A table of minimum direct gap and effective hole mass for sheets that contain iodine

Calculations with r2SCAN, carried out in GPAW 26.7.0, give the minimum direct gap and effective hole mass of the 6 sheets that contain iodine listed below.

| crystal | minimum direct gap (eV) | hole mass (mₑ) |
|---|---|---|
| YTe2I2 | 1.38 | 3.2 |
| ZrTe2I2 | 1.33 | 2.0 |
| CdI2 | 3.13 | 0.7 |
| InI3 | 2.32 | 0.7 |
| CaI2 | 4.93 | 0.6 |
| InI | 2.59 | 0.3 |

- In most cases, a crystal with a larger minimum direct gap has a smaller effective hole mass.
- Against this trend, YTe2I2 has a larger minimum direct gap than ZrTe2I2 (1.38 eV and 1.33 eV), but an effective hole mass that is larger, 3.2 mₑ as opposed to 2.0 mₑ.
- At one end of the range lies YTe2I2, with an effective hole mass of 3.2 mₑ. At the other lies InI, with 0.3 mₑ.